The formation energy and net spin moment per atom of 15 crystals that contain rhodium were computed in VASP at the PBE+U level and are listed here. The mean atomic mass comes from the chemical formula, not from the calculations.

\begin{tabular}{lrrrr}
\hline
crystal & structure & formation energy (eV/atom) & mean atomic mass (u) & net moment per atom (μB) \\
\hline
Na2MnRhF7 & Imma & -2.621 & 31 & 0.00 \\
Ca7MnRh2O12 & R32 & -2.666 & 33 & 0.14 \\
MnCu3RhO5 & P2/m & -1.105 & 43 & 0.30 \\
Sr6Mn2Rh3O15 & R32 & -2.339 & 46 & 0.04 \\
GdRh3Si7 & R-3c & -0.673 & 60 & 0.00 \\
Ba3NiRhO6 & R-3c & -2.256 & 61 & 0.09 \\
Gd2Rh9B6 & P6/mmm & -0.632 & 77 & 0.84 \\
Eu2RhSi3 & P6/mmm & -0.619 & 82 & 0.00 \\
Gd2FeRh5B2 & P4/mbm & -0.570 & 91 & 1.02 \\
Gd2Ga2Rh15C3 & R-3m & -0.149 & 92 & 0.64 \\
Gd4Rh9Si5 & R-3m & -0.990 & 94 & 1.59 \\
Eu3Rh2Si2 & Pbcm & -0.638 & 103 & 3.03 \\
GdRh2As2 & P4/nmm & -0.865 & 103 & 1.43 \\
Gd2Rh12Sb7 & P-3 & -0.545 & 114 & 0.69 \\
Eu2Hg2RhGe5 & Ibam & -0.346 & 117 & 1.42 \\
\hline
\end{tabular}

Of the crystals listed, 3 contain europium. Their mean net spin moment per atom is 1.48 μB, while that of the others is 0.56 μB. Where the net spin moment per atom is larger, the mean atomic mass is usually higher too. The tendency fails for MnCu3RhO5 and Eu2RhSi3. Although MnCu3RhO5 has the larger net spin moment per atom, 0.30 μB against 0.00 μB, its mean atomic mass of 43 u is lower than the 82 u of Eu2RhSi3.